In this section we look at 13 films that contain indium, whose mean nearest-neighbour distance, ionisation energy and band gap were calculated with PBEsol in the unnamed plane-wave code and are given in the table below.

```
crystal            crystal structure    film  mean nearest-neighbour distance (Å)  ionisation energy (eV)  band gap (eV)
AlInO3(10-10)               P6_3/mmc   8.5 Å                                 1.91                   5.778           1.41
GaIn2As3(11-20)                 P3m1   8.4 Å                                 2.53                   4.951           0.95
GaInO3(0001)                     R-3   4.7 Å                                 1.99                   5.338           1.36
GaInAsP(010)                      Cm  10.2 Å                                 2.42                   5.078           0.85
GaInTe5(100)                     I-4  11.9 Å                                 2.69                   5.350           0.97
AlIn4As2P3(11-20)                R3m   8.3 Å                                 2.49                   5.217           1.22
In2CuAgS4(100)                   I-4   5.6 Å                                 2.29                   5.107           0.88
GaInAg2Se4(100)                  I-4   9.0 Å                                 2.44                   5.657           0.65
GaInF6(11-20)                    R-3   7.8 Å                                 1.88                   9.715           3.41
ScInCu2O4(11-20)               P-3m1   4.9 Å                                 1.87                   4.357           0.50
In5Bi2P3(100)                  I-4m2   8.8 Å                                 2.61                   4.319           0.15
Al2InAsP2(11-20)                P3m1   4.0 Å                                 2.35                   5.726           1.96
GaInS2(100)                   Pmn2_1   7.5 Å                                 2.33                   5.908           1.39
```

On the whole, crystals with a higher ionisation energy also tend to have a larger band gap, although the trend is not without exceptions. GaInAg2Se4(100) is one case that doesn't fit. Its ionisation energy of 5.657 eV is higher than the 4.951 eV of GaIn2As3(11-20). Its band gap of 0.65 eV is smaller than the 0.95 eV of GaIn2As3(11-20). We see the same kind of departure in GaInS2(100) and Al2InAsP2(11-20). Of the two, GaInS2(100) has the higher ionisation energy, with 5.908 eV against 5.726 eV for Al2InAsP2(11-20), and yet the band gap of GaInS2(100), 1.39 eV, is smaller than that of Al2InAsP2(11-20), 1.96 eV.